**Crystals with the bcc structure: density and elastic constant C12**

Below are 6 crystals with the bcc structure with their density and elastic constant C12. All values are calculated: vdW-DF-cx, run in SIESTA.

```
crystal  density (g/cm³)  C12 (GPa)
W                 19.217      219.6
Ta                16.877      170.2
Au                18.678      161.8
Ti                 4.733      122.1
Ag                10.447      114.3
In                 7.111       37.9
```

The elastic constant C12 and the density tend to rise together in this table. Compare Ta and Au. The elastic constant C12 of Ta is higher (170.2 GPa against 161.8 GPa), but its density, 16.877 g/cm³, is lower than that of Au, 18.678 g/cm³. The density is highest for W, with 19.217 g/cm³, and lowest for Ti, with 4.733 g/cm³.